Calculated change in volume per atom and maximum gap near the Fermi level of point defects in crystals that contain strontium

Here the calculated change in volume per atom and maximum gap near the Fermi level are shown for 19 point defects in crystals that contain strontium. The values come from PBEsol calculations carried out in Quantum ESPRESSO.

```
crystal     crystal structure                                                                defect  change in volume (%)  max. gap near the Fermi level (eV)
Sr4Sb2O                I4/mmm                                                                25% Bi                   0.0                                0.26
SrCaSi                   Pnma                                                                25% As                  -0.7                                0.34
SrZn2P2                 P-3m1                                            Ge-doped, cell of 30 atoms                   0.8                                0.48
SrTi2PbO6                Pmm2                                                               16.7% N                  13.5                                0.84
BaSrTi2O6                Amm2                                                               16.7% N                   1.3                                0.90
Sr3Sn2O7                 Cmcm                                            Sb-doped, cell of 24 atoms                   1.7                                1.74
BaSrLi2H6              P4/mmm                                                               16.7% O                   1.2                                1.87
SrCdF4                   R-3m                                             S-doped, cell of 24 atoms                  11.2                                2.01
SrTiO3                   Amm2                                                              16.7% Nb                   1.6                                2.02
SrLi2Nb2O7               Cmcm                                            Cl-doped, cell of 24 atoms                   6.0                                2.15
Sr2MgSO6                Fm-3m                                            Ag-doped, cell of 40 atoms                   3.8                                2.25
Sr3ZrTi2O9              P-3m1                                            Nb-doped, cell of 45 atoms                   1.2                                2.34
BaSrO2                  P-6m2                                            Cl-doped, cell of 36 atoms                   2.9                                2.66
SrSi6N8                  Imm2                                             O-doped, cell of 30 atoms                  -0.3                                3.00
BaSrZr2O6                Imm2                                                              16.7% Cl                  10.6                                3.05
SrZrO3                   Pnma                                            Pb-doped, cell of 40 atoms                   0.2                                3.45
SrCaF4                   R-3m  In-doped, −1.5% biaxial strain in the (0001) plane, cell of 24 atoms                   1.1                                3.81
BaSrCl4                P4/mmm                                                              12.5% Cs                   1.2                                5.03
SrCa3F8                 Pm-3m                                                               12.5% O                   0.9                                5.07
```

In this table, the maximum gap near the Fermi level and the change in volume per atom show no clear relation to each other. Although S-doped SrCdF4 and SrTiO3 with 16.7% Nb are close in maximum gap near the Fermi level (2.01 eV and 2.02 eV), their change in volume per atom is clearly not the same, at 11.2 % for S-doped SrCdF4 and 1.6 % for SrTiO3 with 16.7% Nb. Looking at the change in volume per atom column, SrTi2PbO6 with 16.7% N comes out on top with 13.5 % and SrCaSi with 25% As at the bottom with -0.7 %.